The table lists the maximum gap near the Fermi level and substitution energy of 16 selenium-doped crystals, which we calculate with rVV10 in the unnamed code.

```
crystal    crystal structure                                                              defect  max. gap near the Fermi level (eV)  substitution energy (eV)
WMo3S8                 P-6m2                                          Se-doped, cell of 36 atoms                                 0.8                       0.7
SrBi2O4                 C2/m                                          Se-doped, cell of 28 atoms                                 2.1                       2.4
AlB5N6                    Cm                                          Se-doped, cell of 36 atoms                                 0.8                       4.8
GeS                     Pnma                                          Se-doped, cell of 32 atoms                                 1.3                       0.4
InSbS                   C2/m                                          Se-doped, cell of 36 atoms                                 0.6                       0.3
HfPtSn2S8               P3m1                                          Se-doped, cell of 36 atoms                                 0.6                       0.4
BeCl2                   Ibam                                          Se-doped, cell of 30 atoms                                 4.3                       3.0
SiS2               CdI2 type                                          Se-doped, cell of 54 atoms                                 1.2                       0.7
WS2                 P6_3/mmc                                          Se-doped, cell of 24 atoms                                 0.9                       0.7
WMo3Te8                P-6m2                                          Se-doped, cell of 36 atoms                                 0.6                      -0.5
MgCl2              CdI2 type  Se-doped, +1% biaxial strain in the (0001) plane, cell of 54 atoms                                 3.5                       3.4
MnCl2                   R-3m                                          Se-doped, cell of 36 atoms                                 0.9                       2.0
SnS2               CdI2 type                                          Se-doped, cell of 27 atoms                                 1.1                       2.0
Pb3I5Br                 P3m1                                          Se-doped, cell of 36 atoms                                 1.8                       2.0
Mo4Te5S3                  Cm                                          Se-doped, cell of 24 atoms                                 0.5                       0.5
WMoTe4                 P-6m2                                          Se-doped, cell of 24 atoms                                 0.7                      -0.6
```

In most cases, a higher substitution energy goes with a larger maximum gap near the Fermi level. Se-doped AlB5N6 and Se-doped GeS go against this tendency: Se-doped AlB5N6 has the higher substitution energy (4.8 eV against 0.4 eV), yet its maximum gap near the Fermi level is smaller, 0.8 eV against 1.3 eV. The defects carry no charge, and the energies assume exchange of atoms with the pure elements.